## Outward shift of the neighbours and maximum shift of a host atom across a set of point defects in crystals that contain nitrogen

The table covers 10 point defects in crystals that contain nitrogen. For each one it lists the outward shift of the neighbours and maximum shift of a host atom, as calculated in VASP with rev-vdW-DF2.

```
crystal   crystal structure                                     defect  mean outward shift of neighbours (Å)  max. shift of a host atom (Å)
ReNCl4                   I4         Cl-on-N antisite, cell of 24 atoms                                 0.492                           0.59
AlBN2                    Cm         B-on-Al antisite, cell of 32 atoms                                -0.208                           0.23
CoC2S2N2               C2/m         C-on-Co antisite, cell of 28 atoms                                 0.130                           0.62
ScB7N8                   Cm  N vacancy (site 5 of 8), cell of 47 atoms                                 0.023                           0.87
AlB2N3                   Cm         Al-on-B antisite, cell of 36 atoms                                 0.196                           0.34
BN                     Fmm2                B vacancy, cell of 23 atoms                                 0.075                           0.08
AgNO2                  Imm2               Ag vacancy, cell of 31 atoms                                 0.058                           0.32
MgHf3N4               Pm-3m               Mg vacancy, cell of 31 atoms                                 0.086                           0.09
SnH4N2F2               C2/m                F vacancy, cell of 35 atoms                                -0.003                           0.30
Al2PN                   R3m                P vacancy, cell of 51 atoms                                -0.220                           0.37
```

Knowing the outward shift of the neighbours of a crystal here tells you little about its maximum shift of a host atom.